The work function and density of states near the Fermi level of 6 films that contain gold are collected here. Each value is the result of a calculation with PBE in the unnamed plane-wave code.

| crystal | crystal structure | film | work function (eV) | DOS within 0.2 eV of the Fermi level (states/eV per atom) |
|---|---|---|---|---|
| ZnAuPd2(101) | – | 9 Å, Au at the surface | 5.240 | 0.307 |
| AuPdSn8(010) | – | 12 Å, Sn at the surface | 3.998 | 0.468 |
| Al3TlAu4(100) | – | 13 Å, Tl at the surface | 3.839 | 0.393 |
| Ni2AgAu(010) | C2/m | 8.3 Å | 4.483 | 1.131 |
| CuAuPtRu(110) | Pmm2 | 6.7 Å | 5.204 | 1.155 |
| AuPdSn2(11-20) | P-3m1 | 6.3 Å | 4.158 | 0.510 |

The density of states near the Fermi level and the work function show no clear relation in this table.